Formation energy, bulk modulus and Drude plasma energy across crystals that contain tellurium

Listed are 7 crystals that contain tellurium with their formation energy, bulk modulus and Drude plasma energy, as calculated with PBE+D3(BJ) in VASP. Mean atomic masses follow from the chemical formulas and are not results of the calculations.

| crystal | structure | formation energy (eV/atom) | bulk modulus (GPa) | mean atomic mass (u) | Drude plasma energy (eV) |
|---|---|---|---|---|---|
| PdTe2 | CdI2 type | −0.35 | 73 | 120.54 | 5.94 |
| NiTe2 | CdI2 type | −0.27 | 70 | 104.63 | 5.48 |
| PtTeSe | P3m1 | −0.38 | 76 | 133.88 | 4.02 |
| TiTe2 | CdI2 type | −0.70 | 42 | 101.02 | 3.48 |
| ZrWTeSe3 | P3m1 | −0.68 | 43 | 106.60 | 2.34 |
| ZrTeSe | P3m1 | −1.11 | 33 | 99.27 | 2.25 |
| ReMoTe2S2 | P3m1 | −0.34 | 58 | 100.25 | 2.07 |

- Crystals with a higher mean atomic mass mostly have a higher Drude plasma energy.
- Against this tendency, PtTeSe has a higher mean atomic mass than PdTe2 (133.88 u against 120.54 u) and still a lower Drude plasma energy (4.02 eV against 5.94 eV).
- The Drude plasma energy ranges from 2.07 eV for ReMoTe2S2 to 5.94 eV for PdTe2.
- The mean Drude plasma energy is 2.87 eV for the 3 crystals that contain selenium and 4.24 eV for the remainder.